### Calculated density, Fermi velocity and mean nearest-neighbour distance for crystals that contain bismuth

Using VASP with r2SCAN, the density, Fermi velocity and mean nearest-neighbour distance were calculated for 15 crystals that contain bismuth, and the results are collected in the table below.

```
crystal               density (g/cm³)  mean Fermi velocity (×10⁵ m/s)  mean nearest-neighbour distance (Å)
ThBi (CsCl type)                11.98                            4.03                                 3.41
InAuPdBi (F-43m)                12.13                            5.26                                 3.03
LaLuBiP (R3m)                    8.09                            5.41                                 2.96
NiCuAgBi (F-43m)                10.86                            6.40                                 2.79
Mg2Bi (antifluorite)             4.84                            7.26                                 3.06
AlGaBiN (Pmm2)                   6.81                            7.79                                 2.16
AgPtBi2 (P-3m1)                 12.18                            7.85                                 2.85
Zn2BiBr (R-3m)                   7.02                            8.47                                 2.87
AuPd2Bi (Heusler)               14.08                            8.56                                 2.87
PtBi2 (CdI2 type)               12.24                            8.65                                 2.77
GaInBi2 (R-3m)                   8.82                            9.60                                 3.01
Ag3Bi (Pmm2)                    10.59                            9.78                                 2.94
In2Bi (P6/mmm)                   8.37                           10.37                                 3.22
TlBi (CsCl type)                11.10                           11.43                                 3.42
BiSb (CsCl type)                 9.38                           13.19                                 3.36
```

The mean nearest-neighbour distance and the Fermi velocity do not seem to be related in any clear way for these crystals. The Fermi velocity of InAuPdBi is 5.26 ×10⁵ m/s and that of GaInBi2 is 9.60 ×10⁵ m/s, a clear difference, even though their mean nearest-neighbour distance is nearly the same (3.03 Å and 3.01 Å). The highest Fermi velocity is found for BiSb and the lowest for ThBi, with values of 13.19 ×10⁵ m/s and 4.03 ×10⁵ m/s.